### Density, Fermi velocity and volume per atom, crystals of two elements

Calculated density, Fermi velocity and volume per atom of 12 crystals of two elements. Method r2SCAN, program VASP 6.6.1.

| crystal | density (g/cm³) | mean Fermi velocity (×10⁵ m/s) | volume per atom (Å³) |
|---|---|---|---|
| PbSb (P6/mmm) | 9.0 | 13.39 | 30.50 |
| GaTe (rock salt) | 6.5 | 11.59 | 25.16 |
| CaIn (CsCl type) | 4.5 | 9.53 | 28.40 |
| Hg2Ge (antifluorite) | 10.7 | 9.53 | 24.62 |
| InNi (CsCl type) | 9.5 | 7.86 | 15.15 |
| ZrAl2 (P6/mmm) | 4.5 | 6.90 | 17.93 |
| TaMo (Cmmm) | 13.7 | 6.78 | 16.75 |
| ScAu (CsCl type) | 10.3 | 6.04 | 19.42 |
| Cr2In (I4/mmm) | 8.5 | 3.38 | 14.33 |
| NbCo (WC type) | 8.7 | 3.35 | 14.43 |
| Cr3Ge (Cu3Au type) | 7.9 | 2.77 | 12.01 |
| ZrTi2 (P6/mmm) | 5.3 | 2.51 | 19.34 |

On the whole, the higher the Fermi velocity, the larger the volume per atom. For InNi the Fermi velocity is higher than for ScAu (7.86 ×10⁵ m/s, 6.04 ×10⁵ m/s), but the volume per atom is smaller (15.15 Å³, 19.42 Å³). PbSb has the highest Fermi velocity (13.39 ×10⁵ m/s), and ZrTi2 has the lowest Fermi velocity (2.51 ×10⁵ m/s).